Band gaps of crystals that contain lutetium

This entry lists 19 crystals that contain lutetium together with their band gaps, which I obtained from PBE calculations in CP2K. The column with mean atomic mass is taken from the formula, not from any calculation.

| crystal | structure | band gap (eV) | mean atomic mass (u) |
|---|---|---|---|
| Lu2SiGeO7 | Cm | 4.181 | 51.1 |
| LaLuSc2O6 | Pm | 3.227 | 50.0 |
| KLuS2 | R-3m | 2.331 | 69.5 |
| NaLuO2 | I4_1/amd | 3.859 | 57.5 |
| La2LuAlO6 | Pm | 3.693 | 57.6 |
| Lu2Al3N5 | Immm | 1.100 | 50.1 |
| LaLuV2O8 | I-4m2 | 2.892 | 45.3 |
| Lu2Co3Si5 | Ibam | 0.000 | 66.7 |
| LuNb2AlO8 | Cm | 3.149 | 43.0 |
| LuScOs4 | P6_3mc | 0.000 | 163.5 |
| LuBiO3 | P3m1 | 1.774 | 86.4 |
| LuNi2Si2 | I4/mmm | 0.000 | 69.7 |
| Lu3ScOs8 | P3m1 | 0.000 | 174.3 |
| LuYCu2 | Heusler | 0.000 | 97.7 |
| LuSe | rock salt | 0.000 | 127.0 |
| LuScAl2O6 | R32 | 4.025 | 37.0 |
| LuCo3P2 | P6/mmm | 0.000 | 69.0 |
| Lu2VAsO8 | I-4m2 | 3.362 | 50.3 |
| LuOs2Si2 | I4/mmm | 0.000 | 122.3 |

There is a tendency for the mean atomic mass to be lower in crystals whose band gap is larger, but it does not hold for every pair. Lu2SiGeO7 does not fit this: its band gap is larger than that of LuNb2AlO8 (4.181 eV against 3.149 eV), yet its mean atomic mass is higher (51.1 u against 43.0 u). The 9 crystals that contain oxygen have a mean band gap of 3.351 eV, the others one of 0.343 eV.

Band gaps calculated with PBE are usually smaller than measured ones.